# Results for crystals that contain magnesium: mean nearest-neighbour distance, density and band gap

Calculated mean nearest-neighbour distance, density and band gap for 14 crystals that contain magnesium are tabulated here. Method: WC, program: GPAW. Unlike the other columns, the mean atomic mass needs no calculation: the formula fixes it. As is usual for WC, the calculated band gaps tend to fall short of measured ones.

```
crystal,structure,mean nearest-neighbour distance (Å),density (g/cm³),mean atomic mass (u),band gap (eV)
MgNi2Sn,Heusler,2.641,7.625,65.10,0.000
MgZnNi2,Heusler,2.524,6.941,51.77,0.000
MgIn,CsCl type,3.086,5.105,69.56,0.000
MgAs4,P2_1/c,2.486,4.667,64.80,0.000
LaMg,CsCl type,3.386,4.533,81.61,0.000
MgCdS2,R-3m,2.633,4.475,50.21,1.346
Mg3ZnO4,Pm-3m,2.117,4.426,25.29,2.216
MgAlGaO4,Imma,1.948,4.340,26.43,3.841
MgZnO2,Pmn2_1,1.970,4.266,30.42,1.784
MgSe2,R-3m,2.501,4.103,60.75,0.000
MgO,rock salt,2.110,3.561,20.15,4.628
MgCdS2,P3m1,2.469,3.530,50.21,1.869
MgS2,R-3m,2.259,2.409,29.48,0.884
LiMg,P4/mmm,2.969,1.288,15.62,0.000
```

Crystals with a larger mean nearest-neighbour distance mostly have a smaller band gap. The comparison between MgCdS2 (R-3m) and MgAs4 breaks the pattern. The mean nearest-neighbour distance is 2.633 Å for MgCdS2 (R-3m) and 2.486 Å for MgAs4, but the band gap of MgCdS2 (R-3m), 1.346 eV, is larger than the 0.000 eV found for MgAs4.